## A table of effective electron mass and minimum direct gap for crystals that contain bromine

The effective electron mass and minimum direct gap of 9 crystals that contain bromine were calculated with PBE in GPAW 26.7.0, and the results are collected in the following table. We start from structures that had already been relaxed with r2SCAN. Only the mean atomic mass does not stem from the calculations, since the formula already determines it.

| crystal | structure | electron mass (mₑ) | mean atomic mass (u) | minimum direct gap (eV) |
|---|---|---|---|---|
| CsRbSiI5Br | Imm2 | 0.36 | 106.8 | 0.31 |
| Cs2SnI4BrCl | I4mm | 0.38 | 111.9 | 0.46 |
| Rb2SnI4BrCl | I4mm | 0.39 | 101.4 | 0.49 |
| K2SnI4BrCl | I4mm | 0.51 | 91.1 | 0.54 |
| NaCu2Br3 | Cmcm | 0.33 | 65.0 | 1.46 |
| SnPbBr2F2 | P4mm | 0.41 | 87.3 | 2.26 |
| PbBrCl | P4/nmm | 0.49 | 107.5 | 2.83 |
| NaBrO3 | R3m | 0.64 | 30.2 | 3.52 |
| LiBrO3 | R3m | 0.84 | 27.0 | 3.82 |

The minimum direct gap ranges from 0.31 eV for CsRbSiI5Br up to 3.82 eV for LiBrO3. The effective electron mass and the minimum direct gap tend to rise together: where the effective electron mass is larger, the minimum direct gap is usually larger too. A case that runs against it is Cs2SnI4BrCl, whose effective electron mass of 0.38 mₑ exceeds the 0.33 mₑ of NaCu2Br3, while its minimum direct gap of 0.46 eV is smaller than the value for NaCu2Br3, 1.46 eV.